### Single layers and their net spin moment per atom and electron affinity

The following table gives the net spin moment per atom and electron affinity for 9 single layers. Every entry is the result of a PBE calculation performed with the unnamed code.

```
crystal,net moment per atom (μB),electron affinity (eV)
MnBr2,1.667,4.427
FeAu2SiS4,0.500,4.664
CoC2S2N2,0.143,4.783
MnPS3,0.998,5.176
NiPS3,0.394,5.243
MnPO3,1.000,5.271
NiCl2,0.667,5.438
CdCoBr4,0.500,5.698
CoCl2,1.000,5.919
```

I have looked for a pattern linking net spin moment per atom and electron affinity in these data and found none that is clear.